The table lists ionisation energy and band gap for 14 single layers, calculated with SCAN in VASP 6.6.1. The geometries are those obtained from an earlier relaxation with LDA.

| crystal | ionisation energy (eV) | band gap (eV) |
|---|---|---|
| WMoS4 | 6.0 | 1.979 |
| Mo2SeS3 | 5.9 | 1.933 |
| WMo3Se2S6 | 5.9 | 1.924 |
| WMoSeS3 | 5.8 | 1.906 |
| W3MoSe2S6 | 5.7 | 1.937 |
| Zr2PtSnSe8 | 5.7 | 0.612 |
| W2SeS3 | 5.7 | 2.002 |
| BiSbSe3 | 5.7 | 0.781 |
| WMoSe3S | 5.5 | 1.833 |
| WMoSe4 | 5.4 | 1.712 |
| BiSbTe3 | 5.2 | 0.864 |
| WMoTe4 | 4.9 | 1.317 |
| CrGeTe3 | 4.9 | 0.276 |
| CrSnTe3 | 4.8 | 0.176 |

The largest value of ionisation energy is found for WMoS4, the smallest for CrSnTe3. The two values are 6.0 eV and 4.8 eV. In general, where the band gap is larger, the ionisation energy is higher too. W2SeS3 and WMo3Se2S6 deviate from this tendency. W2SeS3 has the larger band gap of the two (2.002 eV against 1.924 eV), yet its ionisation energy is lower than that of WMo3Se2S6 (5.7 eV against 5.9 eV). Of the crystals in the table, 4 contain tellurium. Their mean ionisation energy is 5.0 eV, compared with 5.7 eV for the others.